The table lists the effective electron mass, formation energy and lattice parameter c of 7 crystals of space group R3. The values were calculated with r2SCAN+D3(BJ)-ATM in the unnamed code.

| crystal | electron mass (mₑ) | formation energy (eV/atom) | c (Å) |
|---|---|---|---|
| KLiNb2O6 | 1.162 | −2.75 | 13.9877 |
| YAl3O6 | 0.474 | −3.40 | 13.1510 |
| HfZn2SiO6 | 0.377 | −2.60 | 13.4585 |
| LiTa2AgO6 | 1.038 | −2.58 | 13.8255 |
| Zn2SiSnO6 | 0.276 | −2.03 | 13.2160 |
| LaLuSc2O6 | 1.780 | −3.84 | 14.2377 |
| LaSc2BiO6 | 0.666 | −3.22 | 14.1360 |

The effective electron mass and the lattice parameter c tend to rise together. A larger effective electron mass usually goes with a larger lattice parameter c. Compare KLiNb2O6 and LaSc2BiO6. The effective electron mass is 1.162 mₑ for KLiNb2O6 and 0.666 mₑ for LaSc2BiO6. The lattice parameter c is 13.9877 Å for KLiNb2O6 and 14.1360 Å for LaSc2BiO6. So KLiNb2O6 has the larger effective electron mass but the smaller lattice parameter c. The lattice parameter c of LaLuSc2O6 is 14.2377 Å. This is the largest value in the table. The lattice parameter c of YAl3O6 is the smallest, at 13.1510 Å. Calculations of this kind do not show whether all of these crystals can be made. Some of them exist only on paper.